The table lists the maximum atomic spin moment and gap between filled and empty levels of 6 point defects in crystals that contain aluminium. All values were calculated with LDA in SIESTA 5.4.2. Before these calculations, the geometries were relaxed with PBE.

```
crystal,crystal structure,defect,max. spin moment of an atom (μB),gap between filled and empty levels (eV)
Sc3Al2InN6,P3m1,"Fe-doped, cell of 36 atoms",3.70,1.00
Al2O3,R-3c,"Zr-doped, cell of 40 atoms",0.62,0.00
Ba2TaAlO6,P4/mmm,"Ta vacancy, cell of 39 atoms",0.55,0.00
Al3InO6,R3,4.17% N,0.61,0.46
Al3GaO6,Cm,"Ge-doped, cell of 40 atoms",0.30,0.00
AlGaO3,Cm,8.33% N,0.70,0.62
```

A larger gap between filled and empty levels usually goes with a larger maximum atomic spin moment in this table. Al3InO6 with 4.17% N goes against this. Its gap between filled and empty levels is larger than that of Zr-doped Al2O3 (0.46 eV against 0.00 eV). Yet its maximum atomic spin moment is smaller (0.61 μB against 0.62 μB).